Maximum zone-centre phonon frequency without LO shift, elastic constant C12 and elastic constant C13 across crystals that contain nitrogen

Here are the maximum zone-centre phonon frequency without LO shift, elastic constant C12 and elastic constant C13 of 7 crystals that contain nitrogen, as obtained from MACE-MPA-0 calculations with MACE.

```
crystal     structure  max. phonon at Γ, no LO shift (cm⁻¹)  C12 (GPa)  C13 (GPa)
Ta3Nb3C2N4      P-3m1                                556.53        298     281.08
Nb3CrMoN5        P3m1                                591.45        221     197.70
TaSiN2           P3m1                                866.94        194     163.43
HfTiCN           R-3m                                633.74        141     151.01
CdGeN2           P3m1                                737.70         75      94.88
RbAlCuN2        P-4m2                                505.70         30      23.43
Li5HfAs2N      P4/mmm                                569.15         25      29.66
```

The elastic constant C13 ranges from 23.43 GPa for RbAlCuN2 up to 281.08 GPa for Ta3Nb3C2N4. There is a tendency for the elastic constant C13 to be higher where the elastic constant C12 is higher. The trend breaks for RbAlCuN2 and Li5HfAs2N. Although RbAlCuN2 has the higher elastic constant C12 of the two (30 GPa and 25 GPa), its elastic constant C13 is lower, at 23.43 GPa against 29.66 GPa.